# Transverse speed of sound and band gap for crystals that contain zinc

We calculated the transverse speed of sound and band gap of 8 crystals that contain zinc with PBEsol, using GPAW. The values are collected below.

| crystal | structure | transverse speed of sound (km/s) | band gap (eV) |
|---|---|---|---|
| ZnCu2SiS4 | I-4 | 3.0 | 1.570 |
| ZnSiO3 | R32 | 4.1 | 3.206 |
| Zn3TeSe2 | I-4m2 | 2.2 | 1.012 |
| ZnSnAs2 | I-42d | 2.4 | 0.000 |
| Zn3SnTe4 | Pm-3m | 2.1 | 0.000 |
| ZnCdSn2As4 | I-4 | 2.2 | 0.000 |
| ZnCuAs | half-Heusler | 1.5 | 0.000 |
| MgZn2Al3Sb3Te3 | Cm | 2.3 | 1.423 |

Among the 3 crystals that contain tin, the band gap averages 0.000 eV. The other crystals average 1.442 eV. Crystals with a higher transverse speed of sound mostly have a larger band gap as well. An exception appears with ZnSnAs2, whose transverse speed of sound of 2.4 km/s exceeds that of Zn3TeSe2 (2.2 km/s). Its band gap, 0.000 eV, is nevertheless smaller than that of Zn3TeSe2, 1.012 eV.